## Formation energy, elastic constant C12, minimum optical phonon frequency and elastic constant C44 of crystals that contain gallium

The table lists 19 crystals that contain gallium with their formation energy, elastic constant C12, minimum optical phonon frequency and elastic constant C44. All values come from MACE-MPA-0 calculations run in MACE 0.3.16.

```json
[
  {"crystal": "GaBiN2", "structure": "R-3m", "formation energy (eV/atom)": 0.485, "C12 (GPa)": 169.0, "min. optical phonon at Γ (cm⁻¹)": -190.2, "C44 (GPa)": 54.27},
  {"crystal": "VGaC2", "structure": "P6_3mc", "formation energy (eV/atom)": 0.292, "C12 (GPa)": 137.7, "min. optical phonon at Γ (cm⁻¹)": 77.8, "C44 (GPa)": 53.92},
  {"crystal": "AlGaBi2", "structure": "P3m1", "formation energy (eV/atom)": 0.037, "C12 (GPa)": 35.0, "min. optical phonon at Γ (cm⁻¹)": 40.2, "C44 (GPa)": 15.69},
  {"crystal": "GaCoNiCu", "structure": "F-43m", "formation energy (eV/atom)": -0.060, "C12 (GPa)": 161.6, "min. optical phonon at Γ (cm⁻¹)": 153.7, "C44 (GPa)": 108.61},
  {"crystal": "Ga3In5Ni4", "structure": "P-43m", "formation energy (eV/atom)": -0.164, "C12 (GPa)": 54.9, "min. optical phonon at Γ (cm⁻¹)": 65.5, "C44 (GPa)": 25.76},
  {"crystal": "TbGaCd2", "structure": "Heusler", "formation energy (eV/atom)": -0.202, "C12 (GPa)": 50.8, "min. optical phonon at Γ (cm⁻¹)": 93.0, "C44 (GPa)": 17.80},
  {"crystal": "Li3Ga2Ag3", "structure": "P-6m2", "formation energy (eV/atom)": -0.207, "C12 (GPa)": 48.9, "min. optical phonon at Γ (cm⁻¹)": 36.5, "C44 (GPa)": 22.63},
  {"crystal": "Ga2InAsP2", "structure": "P3m1", "formation energy (eV/atom)": -0.318, "C12 (GPa)": 44.9, "min. optical phonon at Γ (cm⁻¹)": 57.9, "C44 (GPa)": 30.18},
  {"crystal": "Ga2Ni6B", "structure": "P-62m", "formation energy (eV/atom)": -0.323, "C12 (GPa)": 128.7, "min. optical phonon at Γ (cm⁻¹)": 88.1, "C44 (GPa)": 105.25},
  {"crystal": "La2ZnGaNi8", "structure": "P-6m2", "formation energy (eV/atom)": -0.377, "C12 (GPa)": 89.7, "min. optical phonon at Γ (cm⁻¹)": 54.1, "C44 (GPa)": 51.20},
  {"crystal": "Ga5AsP4", "structure": "R3m", "formation energy (eV/atom)": -0.413, "C12 (GPa)": 51.5, "min. optical phonon at Γ (cm⁻¹)": 51.4, "C44 (GPa)": 37.39},
  {"crystal": "AlGa4P5", "structure": "R3m", "formation energy (eV/atom)": -0.471, "C12 (GPa)": 56.6, "min. optical phonon at Γ (cm⁻¹)": 54.6, "C44 (GPa)": 36.95},
  {"crystal": "Sc6Ga2O", "structure": "Fm-3m", "formation energy (eV/atom)": -0.998, "C12 (GPa)": 54.6, "min. optical phonon at Γ (cm⁻¹)": 45.0, "C44 (GPa)": 58.45},
  {"crystal": "Y2Sc2GaN5", "structure": "R3m", "formation energy (eV/atom)": -1.418, "C12 (GPa)": 115.3, "min. optical phonon at Γ (cm⁻¹)": 70.5, "C44 (GPa)": 90.79},
  {"crystal": "MgScGa3CdO8", "structure": "R3m", "formation energy (eV/atom)": -2.294, "C12 (GPa)": 109.6, "min. optical phonon at Γ (cm⁻¹)": 115.7, "C44 (GPa)": 50.24},
  {"crystal": "GdGaO3", "structure": "cubic perovskite", "formation energy (eV/atom)": -2.609, "C12 (GPa)": 123.3, "min. optical phonon at Γ (cm⁻¹)": -115.9, "C44 (GPa)": 83.34},
  {"crystal": "La2GaInO6", "structure": "R-3", "formation energy (eV/atom)": -2.727, "C12 (GPa)": 141.1, "min. optical phonon at Γ (cm⁻¹)": 48.5, "C44 (GPa)": 21.73},
  {"crystal": "RbHf2GaO6", "structure": "P4/mmm", "formation energy (eV/atom)": -2.808, "C12 (GPa)": 81.1, "min. optical phonon at Γ (cm⁻¹)": 34.8, "C44 (GPa)": 51.86},
  {"crystal": "La2AlGaO6", "structure": "P4/mmm", "formation energy (eV/atom)": -3.117, "C12 (GPa)": 132.8, "min. optical phonon at Γ (cm⁻¹)": 62.4, "C44 (GPa)": 118.41}
]
```

For these crystals, the elastic constant C44 and the minimum optical phonon frequency show no clear link. Take GaBiN2 and VGaC2. The elastic constant C44 barely differs, 54.27 GPa versus 53.92 GPa. The minimum optical phonon frequency does differ, −190.2 cm⁻¹ versus 77.8 cm⁻¹.

If you see a negative phonon frequency below, read it as imaginary. Imaginary frequencies mean the structure is not stable. It would not stay in this form.